### Formation energy, density, volume per atom and minimum optical phonon frequency of crystals of space group C222

Listed below are 11 crystals of space group C222, each with its formation energy, density, volume per atom and minimum optical phonon frequency, all calculated with SevenNet-0 as implemented in SevenNet 0.13.0.

\begin{tabular}{lrrrr}
\hline
crystal & formation energy (eV/atom) & density (g/cm³) & volume per atom (Å³) & min. optical phonon at Γ (cm⁻¹) \\
\hline
CoAuSn8 & -0.112 & 8.137 & 24.603 & 28.7 \\
Li4AuPd3Pb4 & -0.305 & 8.832 & 21.509 & 17.6 \\
Ga3InGe2S8 & -0.306 & 4.123 & 20.879 & -191.2 \\
ScGa3Ge2S8 & -0.550 & 3.822 & 20.356 & -176.9 \\
ZrGe2O6 & -2.136 & 3.086 & 19.878 & -89.4 \\
Ta2NbGe6 & -0.293 & 9.977 & 16.469 & 72.0 \\
Al8NiCuIr2 & -0.582 & 6.503 & 15.374 & 37.0 \\
HfTa2Si6 & -0.492 & 8.663 & 15.099 & 78.5 \\
Ta2NbSi6 & -0.510 & 7.815 & 14.715 & 84.6 \\
TiC2O6 & -1.579 & 2.655 & 11.665 & -157.2 \\
GeC2O6 & -1.027 & 3.313 & 10.729 & -223.7 \\
\hline
\end{tabular}

The density and the minimum optical phonon frequency rise together in most cases, though not in every pair of crystals. One departure concerns Li4AuPd3Pb4 and Ta2NbSi6. With a density of 8.832 g/cm³, Li4AuPd3Pb4 exceeds Ta2NbSi6 (7.815 g/cm³), while its minimum optical phonon frequency, at 17.6 cm⁻¹, is lower than that of Ta2NbSi6, at 84.6 cm⁻¹. A mean minimum optical phonon frequency of 78.4 cm⁻¹ is found for the 3 crystals that contain tantalum, as against −94.4 cm⁻¹ for the rest of the table. The minimum optical phonon frequency is highest for Ta2NbSi6, at 84.6 cm⁻¹, and lowest for GeC2O6, at −223.7 cm⁻¹.

By the usual convention, imaginary phonon frequencies appear in the table as negative numbers. Any such entry signals that the structure is unstable in this arrangement. Calculations such as these do not indicate whether all of the crystals can be made. Certain of them exist solely on paper.